Crystals that contain niobium compared by volume per atom, effective electron mass and formation energy

Calculations with PBE in GPAW give the volume per atom, effective electron mass and formation energy shown here. The set holds 8 crystals that contain niobium. One column is different. The mean atomic mass comes from the formula, not from the calculations.

| crystal | volume per atom (Å³) | electron mass (mₑ) | mean atomic mass (u) | formation energy (eV/atom) |
|---|---|---|---|---|
| TaNbAl2O8 (Cm) | 12.08 | 1.55 | 38.0 | -2.87 |
| TaNbAg2O6 (R3) | 12.52 | 0.88 | 58.6 | -1.91 |
| NaNbSb2O6 (P4mm) | 14.97 | 0.59 | 45.5 | -1.66 |
| Na3NbO8 (I-42m) | 13.05 | 2.41 | 24.2 | -1.35 |
| Li2TaNbS6 (R3) | 19.52 | 0.53 | 48.0 | -0.96 |
| NaLiNbPS6 (R3) | 24.42 | 1.26 | 34.6 | -0.65 |
| NbTl6AsSe8 (P-43m) | 32.15 | 0.38 | 126.6 | -0.41 |
| Na4NbSbAs4 (I222) | 28.97 | 1.11 | 60.6 | -0.35 |

Na3NbO8 has the largest effective electron mass in the table, at 2.41 mₑ. NbTl6AsSe8 has the smallest effective electron mass, at 0.38 mₑ. As a rule, a larger effective electron mass goes with a lower mean atomic mass. Some crystals may not follow it. Take Na4NbSbAs4 and NaNbSb2O6. Na4NbSbAs4 has the larger effective electron mass, 1.11 mₑ against 0.59 mₑ. But its mean atomic mass is higher, 60.6 u against 45.5 u.

With PBE, volumes tend to be slightly too large. The densities are then slightly too low.